For 7 crystals that contain carbon we calculated the effective electron mass, band gap and effective hole mass with LDA in CP2K 2026.2, and the results are in the table below. We relaxed the structures with HSE06+D3 first and then ran the calculations on them.

```
crystal,electron mass (mₑ),band gap (eV),hole mass (mₑ)
H2C4NO (P2_1/c),3.00,3.20,2.801
H4SeCN2 (Pmc2_1),2.04,2.85,1.109
H27C17S (P-1),4.19,2.65,3.567
H3SeC4 (P2_1/c),2.42,2.42,2.705
TeH27C17 (P-1),1.57,1.94,1.892
PH2C8SF3 (P-1),3.81,1.59,2.924
H15C14SO (P-1),2.38,0.78,2.762
```

Of all crystals in the table, H27C17S has the largest effective hole mass (3.567 mₑ) and H4SeCN2 the smallest effective hole mass (1.109 mₑ). There is a rough trend that the effective hole mass is larger where the effective electron mass is larger. The trend breaks for H4SeCN2 and TeH27C17. H4SeCN2 has an effective electron mass of 2.04 mₑ and TeH27C17 one of 1.57 mₑ, yet the effective hole mass is 1.109 mₑ for H4SeCN2 and 1.892 mₑ for TeH27C17, so smaller for H4SeCN2. The 3 crystals that contain sulfur have a mean effective hole mass of 3.084 mₑ, the others one of 2.127 mₑ.